## Electron affinity and mean nearest-neighbour distance of films with (11-20) faces that contain oxygen

For 16 films with (11-20) faces that contain oxygen, we calculated the electron affinity and mean nearest-neighbour distance with PBEsol as implemented in the unnamed code.

```
crystal            crystal structure                     film  electron affinity (eV)  mean nearest-neighbour distance (Å)
La2O3(11-20)                   P-3m1                    5.9 Å                   1.303                                 2.29
Gd2O3(11-20)                   P-3m1                    7.4 Å                   1.724                                 2.19
Mg2Zn2Se3O(11-20)                  –    8 Å, O at the surface                   3.720                                 2.18
In2O3(11-20)                    R-3c                   11.0 Å                   6.053                                 2.10
La2MgHfO6(11-20)                 R-3                   11.4 Å                   2.034                                 2.09
W2CO(11-20)                     P3m1                    7.3 Å                   4.530                                 2.01
CaFeSO(11-20)                 P6_3mc                    9.3 Å                   3.782                                 2.01
La2MgMnO6(11-20)                 R-3                   11.0 Å                   4.166                                 1.98
AlBiO3(11-20)                    R3c                   10.7 Å                   3.736                                 1.94
GaBiTeO6(11-20)                 P312                    7.8 Å                   5.174                                 1.93
Zn3CdO4(11-20)                  P3m1                    6.6 Å                   4.863                                 1.93
Ga2CO(11-20)                     R3m                    6.6 Å                   5.079                                 1.91
MgZnO2(11-20)                   P3m1                    4.9 Å                   3.446                                 1.90
MgTiO3(11-20)                    R3c                   10.1 Å                   4.117                                 1.88
Sc2InCu3O6(11-20)                  –  10 Å, In at the surface                   3.562                                 1.87
Sc2AlCu3O6(11-20)                  –  10 Å, Al at the surface                   3.051                                 1.86
```

Across the table, the mean nearest-neighbour distance spans from 1.86 Å for Sc2AlCu3O6(11-20) up to 2.29 Å for La2O3(11-20). We find no clear link between the electron affinity and the mean nearest-neighbour distance in this set.